Calculated values of mean nearest-neighbour distances for 14 crystals that contain carbon follow. Method: PBEsol, program: VASP. The column of mean atomic mass was taken from the formulas, not computed.

| crystal | structure | mean atomic mass (u) | mean nearest-neighbour distance (Å) |
|---|---|---|---|
| SrYPd4C4 | F222 | 65.03 | 2.1625 |
| TiIn3C3 | P6_3/mmc | 61.19 | 2.2520 |
| SiC5N8 | R-3m | 14.30 | 1.4456 |
| VMoC | P3m1 | 52.97 | 2.0393 |
| TaMoC2 | P4/mmm | 75.23 | 2.1954 |
| NbCr4C5 | R-3m | 36.09 | 2.0450 |
| GaIn3Tl4C6 | Pm | 93.13 | 2.1913 |
| Mo3SiC4 | P-43m | 45.50 | 1.9319 |
| HfSi5SnC5 | P3m1 | 41.47 | 1.9631 |
| TaSi2Ge2C | P3m1 | 65.73 | 2.1867 |
| Hf2Si3Ge3C2 | R3m | 68.31 | 2.1634 |
| Na2PtC2 | P-3m1 | 53.02 | 1.9625 |
| Nb2C | Fd-3m | 65.94 | 2.1676 |
| Si3Ge2SnC2 | Pmm2 | 46.53 | 2.0705 |

Crystals with a higher mean atomic mass mostly have a larger mean nearest-neighbour distance as well. The trend breaks for Hf2Si3Ge3C2 and TiIn3C3. Although the mean atomic mass of Hf2Si3Ge3C2 is higher, at 68.31 u against 61.19 u, its mean nearest-neighbour distance of 2.1634 Å is smaller than the 2.2520 Å of TiIn3C3. The same holds for Na2PtC2 and NbCr4C5. With 53.02 u, Na2PtC2 has a higher mean atomic mass than NbCr4C5 at 36.09 u, but its mean nearest-neighbour distance of 1.9625 Å is smaller than the value of 2.0450 Å found for NbCr4C5. The mean nearest-neighbour distance ranges from 1.4456 Å for SiC5N8 to 2.2520 Å for TiIn3C3.